The following table gives calculated values of density and volume per atom for 8 crystals of space group I4/mcm that contain oxygen. The calculations were carried out in VASP at the PBE level. No calculation was needed for the mean atomic mass, which is obtained directly from the chemical formula.

```
crystal,mean atomic mass (u),density (g/cm³),volume per atom (Å³)
Sb2O,87,7.13,20.15
Ho2O,115,10.63,18.01
LuHfO2,96,10.56,15.15
Ga2O,52,5.80,14.83
Mg2O,22,2.61,13.69
Na4TiO3,23,3.07,12.68
Zn2O,49,6.57,12.36
SrTiO3,37,4.98,12.23
```

Crystals with a larger volume per atom tend to have a higher mean atomic mass as well, although the trend is not strict. Not all crystals follow the trend, as Mg2O and Zn2O show. The volume per atom is larger for Mg2O (13.69 Å³ versus 12.36 Å³), but the mean atomic mass of Mg2O, 22 u, is lower than that of Zn2O, 49 u.